**Crystals that contain sulfur: effective hole mass and band gap**

Below are calculated effective hole mass and band gap for 9 crystals that contain sulfur. Method: PBE+D3, program: GPAW. These runs start from structures that r2SCAN had already relaxed. Mean atomic mass is listed for reference. It follows from the formula. As usual with PBE+D3, the calculated band gaps tend to come out smaller than measured values.

```json
[
  {"crystal": "Cd4TeSe2S (P-42m)", "hole mass (mₑ)": 0.157, "band gap (eV)": 0.500, "mean atomic mass (u)": 96},
  {"crystal": "ZnCd3TeSe2S (Cm)", "hole mass (mₑ)": 0.191, "band gap (eV)": 0.595, "mean atomic mass (u)": 90},
  {"crystal": "Zn2Cd2TeSe2S (P2)", "hole mass (mₑ)": 0.191, "band gap (eV)": 0.634, "mean atomic mass (u)": 84},
  {"crystal": "Cd5HgS6 (Cm)", "hole mass (mₑ)": 0.240, "band gap (eV)": 0.802, "mean atomic mass (u)": 80},
  {"crystal": "Zn3CdTeSe2S (Cm)", "hole mass (mₑ)": 0.235, "band gap (eV)": 0.856, "mean atomic mass (u)": 78},
  {"crystal": "Zn2CdHgS4 (P3m1)", "hole mass (mₑ)": 0.319, "band gap (eV)": 0.711, "mean atomic mass (u)": 72},
  {"crystal": "ZnCd5S6 (Cm)", "hole mass (mₑ)": 0.310, "band gap (eV)": 1.196, "mean atomic mass (u)": 68},
  {"crystal": "MgCd5S6 (Cm)", "hole mass (mₑ)": 0.365, "band gap (eV)": 1.417, "mean atomic mass (u)": 65},
  {"crystal": "Na3SbSeS3 (R3m)", "hole mass (mₑ)": 0.942, "band gap (eV)": 1.776, "mean atomic mass (u)": 46}
]
```

Na3SbSeS3 has the largest effective hole mass in the table at 0.942 mₑ, and Cd4TeSe2S the smallest at 0.157 mₑ. As a rule, though with exceptions, the mean atomic mass is lower where the effective hole mass is larger.

Compare Cd5HgS6 and Zn3CdTeSe2S: Cd5HgS6 has an effective hole mass of 0.240 mₑ and Zn3CdTeSe2S one of 0.235 mₑ, so Cd5HgS6 has the larger effective hole mass. Its mean atomic mass is higher, though: 80 u for Cd5HgS6, 78 u for Zn3CdTeSe2S. For the 4 crystals that contain tellurium, the effective hole mass averages 0.194 mₑ. The others average 0.435 mₑ.